**Density of states near the Fermi level and maximum atomic spin moment of crystals of space group Fm-3m**

Below you'll find density of states near the Fermi level and maximum atomic spin moment for 7 crystals of space group Fm-3m. These are calculated values. I used VASP with TPSS. The structures were relaxed with PBEsol before these calculations. The mean atomic mass follows from the formula alone. The calculations don't give it.

| crystal | DOS within 0.2 eV of the Fermi level (states/eV per atom) | mean atomic mass (u) | max. spin moment of an atom (μB) |
|---|---|---|---|
| Cs2CoCuF6 | 1.339 | 50.23 | 2.83 |
| Cs2CoAgF6 | 0.978 | 54.66 | 2.83 |
| Cs2InCoF6 | 0.890 | 55.36 | 2.48 |
| Cs2NaCoF6 | 0.757 | 46.17 | 3.10 |
| SrHfRu2O6 | 0.642 | 56.42 | 0.65 |
| SrRu2SnO6 | 0.360 | 50.45 | 1.23 |
| Ba2TaRuO6 | 0.324 | 65.27 | 0.75 |

The maximum atomic spin moment ranges from 0.65 μB for SrHfRu2O6 to 3.10 μB for Cs2NaCoF6. There is a rough inverse trend. A higher mean atomic mass mostly comes with a smaller maximum atomic spin moment.

It doesn't hold for every pair. Cs2CoAgF6 has a mean atomic mass of 54.66 u and SrRu2SnO6 one of 50.45 u. Still, the maximum atomic spin moment of Cs2CoAgF6 (2.83 μB) is larger than that of SrRu2SnO6 (1.23 μB). The 3 crystals that contain oxygen have a mean maximum atomic spin moment of 0.88 μB. The others average 2.81 μB. The calculations say nothing about whether each crystal can be made. Some of them exist only on paper.